Each row is one of 11 films that contain zirconium, with its work function, surface energy and density of states near the Fermi level as calculated with PBEsol in GPAW.

```
crystal	crystal structure	film	work function (eV)	surface energy (J/m²)	DOS within 0.2 eV of the Fermi level (states/eV per atom)
ZrSi(110)	Cmcm	10.5 Å	2.8	2.635	0.7
ZrMoN2(11-20)	P-6m2	7.4 Å	3.8	2.337	0.6
Zr2NbN3(10-10)	P-3m1	5.5 Å	3.8	2.666	0.7
Zr4AlPb(11-20)	P-6m2	5.0 Å	4.1	1.518	1.4
ZrNi4As2(001)	P4_2/mnm	7.4 Å	4.6	1.875	0.8
Zr2Au(101)	I4/mmm	9.4 Å	3.3	1.983	0.9
ZrCoH3(010)	Cmcm	15.4 Å	4.8	2.570	0.4
Zr2N(100)	rutile	13.4 Å	3.3	2.662	0.8
Zr3CN2(10-10)	P-3m1	8.5 Å	3.6	2.957	0.3
ZrPt(001)	Cmcm	10.7 Å	4.1	2.130	0.8
ZrHfZn(110)	I4mm	6.8 Å	4.2	1.887	1.0
```

Of all the crystals here, Zr4AlPb(11-20) gives the highest density of states near the Fermi level, 1.4 states/eV per atom, and Zr3CN2(10-10) the lowest density of states near the Fermi level, 0.3 states/eV per atom. There's a trend here: go to a higher density of states near the Fermi level and the surface energy tends to be lower. Not every pair fits. With 0.8 states/eV per atom, Zr2N(100) has a higher density of states near the Fermi level than ZrMoN2(11-20) (0.6 states/eV per atom), and still its surface energy of 2.662 J/m² is higher than that of ZrMoN2(11-20), 2.337 J/m². Look also at Zr2NbN3(10-10) and ZrCoH3(010). With 0.7 states/eV per atom against 0.4 states/eV per atom, Zr2NbN3(10-10) has the higher density of states near the Fermi level, but its surface energy of 2.666 J/m² is higher than the 2.570 J/m² of ZrCoH3(010), so this pair breaks the tendency as well. On average, the 4 crystals that contain nitrogen come to a density of states near the Fermi level of 0.6 states/eV per atom, while the remaining crystals average 0.9 states/eV per atom.